Computed maximum atomic spin moment and mean nearest-neighbour distance for crystals of three elements

The following table gives calculated values for 8 crystals of three elements. The maximum atomic spin moment and mean nearest-neighbour distance were computed with PBEsol, and all runs were performed with Quantum ESPRESSO.

```
crystal	structure	max. spin moment of an atom (μB)	mean nearest-neighbour distance (Å)
CsCuCl3	P6_3/mmc	0.5	2.6330
BaNiF4	Cmc2_1	1.6	2.0843
MnFe7B4	Cmm2	1.8	2.1146
CoCuPt2	P-6m2	2.0	2.6119
Fe6CoNi5	P4/mmm	2.6	2.4753
Fe4Co3Ni	P4/mmm	2.8	2.4222
MgFe2O4	spinel	3.7	1.9884
MnFePt6	P4/mmm	3.7	2.7211
```

Within this set of crystals, the mean nearest-neighbour distance gives no reliable indication of the maximum atomic spin moment. At the upper end of the range, MnFePt6 reaches a mean nearest-neighbour distance of 2.7211 Å. At the lower end stands MgFe2O4, with 1.9884 Å. Although the mean nearest-neighbour distance of CsCuCl3 (2.6330 Å) is close to that of CoCuPt2 (2.6119 Å), their maximum atomic spin moments differ markedly, at 0.5 μB and 2.0 μB.